Computed formation energy and band gap of selected crystals of space group I4/mmm that contain oxygen

This file covers 12 crystals of space group I4/mmm that contain oxygen. Their formation energy and band gap are results of calculations with r2SCAN in VASP 6.6.1, not measured values.

| crystal | formation energy (eV/atom) | band gap (eV) |
|---|---|---|
| Zn4Bi2O | -0.121 | 0.00 |
| Cd4Sb2O | -0.255 | 0.00 |
| Ag4WO4 | -0.797 | 1.12 |
| NaAgO | -0.943 | 1.57 |
| Ba4Sb2O | -1.798 | 0.96 |
| Al2TeO2 | -1.855 | 0.00 |
| La2YO2 | -2.318 | 0.00 |
| AlO | -2.588 | 3.00 |
| K2LaScNb4O12 | -2.895 | 0.00 |
| Ce2CuO4 | -3.012 | 0.00 |
| CaLi2Ta2O7 | -3.053 | 2.63 |
| Hf3Nb2O10 | -3.329 | 0.00 |

Of the crystals listed, Zn4Bi2O has the highest formation energy (-0.121 eV/atom) and Hf3Nb2O10 the lowest (-3.329 eV/atom). In this table, the band gap and the formation energy show no clear relation.